## Crystals of space group P-6m2: Debye temperature, Poisson's ratio and longitudinal speed of sound

Listed here are 19 crystals of space group P-6m2 with their Debye temperature, Poisson's ratio and longitudinal speed of sound, calculated at the MACE-MPA-0 level using MACE 0.3.16. The mean atomic mass follows directly from the formula and does not depend on the calculations.

| crystal | mean atomic mass (u) | elastic Debye temperature (K) | Poisson's ratio | longitudinal speed of sound (km/s) |
|---|---|---|---|---|
| Sc2AlGaO6 | 28.3 | 681.34 | 0.2840 | 8.31 |
| TaNb2CN2 | 67.8 | 506.12 | 0.3417 | 6.88 |
| ZrTaN2 | 75.0 | 546.79 | 0.2809 | 6.71 |
| AlGaIn2O6 | 42.2 | 525.80 | 0.3000 | 6.70 |
| Nb2WCN2 | 68.3 | 488.68 | 0.3369 | 6.50 |
| TiNbCo6 | 61.8 | 441.79 | 0.3304 | 6.03 |
| Ru7Si4 | 74.5 | 335.24 | 0.4059 | 6.03 |
| ZrFe6SiGe5 | 62.9 | 471.39 | 0.2506 | 5.90 |
| Co2NiPd | 70.7 | 451.79 | 0.3006 | 5.87 |
| Hf6AlSiC4 | 97.8 | 449.48 | 0.2316 | 5.68 |
| Fe2SiSn | 64.6 | 411.49 | 0.2749 | 5.50 |
| SrPdPt4 | 162.4 | 254.70 | 0.3249 | 4.01 |
| CdAu2Ru2Ge | 130.2 | 208.26 | 0.4027 | 3.89 |
| Y2Te2S | 93.0 | 193.49 | 0.3410 | 3.85 |
| Y2Te2Se | 102.4 | 186.07 | 0.3283 | 3.66 |
| Mn2TeS | 67.4 | 239.43 | 0.2324 | 3.34 |
| Y2Te2O | 89.8 | 120.45 | 0.4403 | 3.30 |
| Cu2SnBi | 113.7 | 184.72 | 0.3538 | 3.18 |
| LiLa2ZnTl2 | 126.5 | 189.73 | 0.2418 | 2.92 |

Crystals with a higher Debye temperature mostly have a higher longitudinal speed of sound as well. The tendency does not hold for Hf6AlSiC4 and Ru7Si4. The Debye temperature is 449.48 K for Hf6AlSiC4 and 335.24 K for Ru7Si4, so it is higher for Hf6AlSiC4, whereas the longitudinal speed of sound of Hf6AlSiC4 (5.68 km/s) is lower than that of Ru7Si4 (6.03 km/s). Among these crystals, the Debye temperature reaches its maximum of 681.34 K for Sc2AlGaO6 and its minimum of 120.45 K for Y2Te2O.